Calculated with r2SCAN+rVV10 in the unnamed code, the gap between filled and empty levels, change in volume per atom and distance to the site's neighbours of 6 molybdenum-doped crystals that contain sulfur are listed here.

| crystal | crystal structure | defect | gap between filled and empty levels (eV) | change in volume (%) | mean distance to neighbours (Å) |
|---|---|---|---|---|---|
| Cu2ZnSnS4 | I-4 | Mo-doped, cell of 40 atoms | 0.62 | −1.00 | 2.3195 |
| ZnS | zinc blende | Mo-doped, cell of 32 atoms | 0.82 | 0.50 | 2.3441 |
| WS2 | R3m | Mo-doped, cell of 48 atoms | 1.14 | −0.01 | 2.4092 |
| SnS2 | P6_3mc | Mo-doped, cell of 24 atoms | 0.07 | −1.35 | 2.4725 |
| ZrS2 | CdI2 type | Mo-doped, cell of 27 atoms | 0.00 | −2.08 | 2.4827 |
| Sb2S3 | Pnma | Mo-doped, cell of 40 atoms | 0.77 | −0.88 | 2.4839 |

Where the change in volume per atom is larger, the gap between filled and empty levels is mostly larger too. Mo-doped ZnS and Mo-doped WS2 go against this tendency. The change in volume per atom of Mo-doped ZnS is 0.50 % and that of Mo-doped WS2 is −0.01 %, but the gap between filled and empty levels of Mo-doped ZnS, 0.82 eV, is smaller than that of Mo-doped WS2, 1.14 eV. The change in volume per atom is largest for Mo-doped ZnS and smallest for Mo-doped ZrS2.